# Crystals of the Cu3Au type: calculated lattice parameter a and maximum zone-centre phonon frequency without LO shift

The following table reports calculated lattice parameter a and maximum zone-centre phonon frequency without LO shift for 8 crystals of the Cu3Au type, obtained with LDA in the unnamed code. The mean atomic mass is determined by the composition and is therefore not an outcome of the calculations.

| crystal | a (Å) | mean atomic mass (u) | max. phonon at Γ, no LO shift (cm⁻¹) |
|---|---|---|---|
| TaPt3 | 3.9274 | 191.5 | 166 |
| NiPt3 | 3.7976 | 161.0 | 218 |
| FePt3 | 3.8262 | 160.3 | 201 |
| CrPt3 | 3.8327 | 159.3 | 208 |
| AlPt3 | 3.8490 | 153.1 | 225 |
| GaAg3 | 3.9826 | 98.3 | 179 |
| GaNi3 | 3.4896 | 61.5 | 296 |
| Ni3Cu | 3.4440 | 59.9 | 307 |

- A higher maximum zone-centre phonon frequency without LO shift is, for most of the crystals, accompanied by a smaller lattice parameter a.
- Comparing AlPt3 and FePt3 shows a deviation from this behaviour, since AlPt3 combines a higher maximum zone-centre phonon frequency without LO shift (225 cm⁻¹ against 201 cm⁻¹) with a lattice parameter a that is larger (3.8490 Å against 3.8262 Å).
- The 3 crystals that contain nickel have a mean maximum zone-centre phonon frequency without LO shift of 274 cm⁻¹, compared with 196 cm⁻¹ for the remaining crystals.
- The maximum zone-centre phonon frequency without LO shift ranges from 166 cm⁻¹ for TaPt3 to 307 cm⁻¹ for Ni3Cu.